Computed minimum optical phonon frequency, elastic constant C11 and shear modulus for a set of crystals of space group I-42d

For 14 crystals of space group I-42d I computed the minimum optical phonon frequency, elastic constant C11 and shear modulus with PET-OMAD-S in UPET. The table gives the results.

| crystal | min. optical phonon at Γ (cm⁻¹) | C11 (GPa) | shear modulus (GPa) |
|---|---|---|---|
| CuGeP2 | 92 | 104 | 20.03 |
| NaAlS2 | 92 | 78 | 13.91 |
| GaCuTe2 | 50 | 71 | 22.39 |
| GaAlN2 | 207 | 272 | 106.72 |
| CdGeP2 | 58 | 105 | 33.31 |
| BSi2As | 143 | 182 | 74.16 |
| ZnSnAs2 | 58 | 82 | 29.08 |
| LiAlS2 | 127 | 66 | 21.50 |
| CdBi2S4 | 26 | 89 | 19.88 |
| ZnSnP2 | 79 | 100 | 35.94 |
| InAgS2 | 34 | 73 | 15.39 |
| NaGaS2 | 83 | 76 | 13.92 |
| NaInS2 | 76 | 55 | 7.55 |
| AlCuS2 | 78 | 113 | 32.94 |

- As a tendency, I see a higher elastic constant C11 in the crystals whose shear modulus is higher.
- LiAlS2 and NaAlS2 go against this. LiAlS2 has the higher shear modulus of the two (21.50 GPa against 13.91 GPa), but its elastic constant C11 of 66 GPa is lower than the 78 GPa of NaAlS2.
- The highest shear modulus I found is that of GaAlN2 (106.72 GPa). The lowest shear modulus is that of NaInS2 (7.55 GPa).